# Computed values for crystals that contain phosphorus: minimum optical phonon frequency, mean nearest-neighbour distance and minimum direct gap

Each row of the table is one of 6 crystals that contain phosphorus. The minimum optical phonon frequency, mean nearest-neighbour distance and minimum direct gap are given for each. The calculations used LDA and were run in SIESTA 5.4.2.

```
crystal               min. optical phonon at Γ (cm⁻¹)  mean nearest-neighbour distance (Å)  minimum direct gap (eV)
Li3P (P6/mmm)                                   52.21                                2.424                    1.524
Al4As3P (R3m)                                   60.04                                2.415                    2.087
ScNiP (half-Heusler)                           267.15                                2.410                    1.478
AlGa2As2P (I-4m2)                               80.13                                2.403                    1.404
CaP2C (R-3m)                                   144.81                                1.959                    0.508
GePN3 (Amm2)                                  -108.68                                1.687                    0.828
```

Now compare minimum direct gap and mean nearest-neighbour distance. Crystals with a larger minimum direct gap mostly have a larger mean nearest-neighbour distance as well. This is a tendency, not a strict rule. The trend does not hold for every pair. Compare Al4As3P with Li3P. The minimum direct gap of Al4As3P is 2.087 eV, that of Li3P is 1.524 eV. But the mean nearest-neighbour distance of Al4As3P is smaller, at 2.415 Å against 2.424 Å. Which crystal has the largest mean nearest-neighbour distance? It is Li3P, at 2.424 Å. The smallest belongs to GePN3, at 1.687 Å. In this table, a negative phonon frequency stands for an imaginary one. An imaginary frequency means the structure is not stable in this form.